Listed here are 10 crystals of space group Pm-3n with their lattice parameter a and formation energy. The values were calculated with MS2, using VASP 6.6.1.

```
crystal  a (Å)  formation energy (eV/atom)
Ta3Pt     5.13                      −0.431
V3Ga      4.74                      −0.232
Ta3Rh     5.11                      −0.331
Ta3Sb     5.24                      −0.190
Ta3Sn     5.26                      −0.110
Nb3In     5.28                      −0.047
Ta3Pd     5.13                      −0.168
Nb3Ga     5.17                      −0.222
Ta3Ir     5.11                      −0.482
Ta3Ga     5.13                      −0.117
```

Of the crystals listed, Nb3In has the highest formation energy, at −0.047 eV/atom, and Ta3Ir the lowest, at −0.482 eV/atom. A larger lattice parameter a generally goes with a higher formation energy in this table, with some exceptions. One exception is Ta3Pt: its lattice parameter a of 5.13 Å is larger than the 4.74 Å of V3Ga, but its formation energy, −0.431 eV/atom, is lower than that of V3Ga, −0.232 eV/atom. A further exception is found in Ta3Sb and Ta3Ga. Although the lattice parameter a of Ta3Sb is larger, at 5.24 Å compared with 5.13 Å, its formation energy (−0.190 eV/atom) is lower than that of Ta3Ga (−0.117 eV/atom).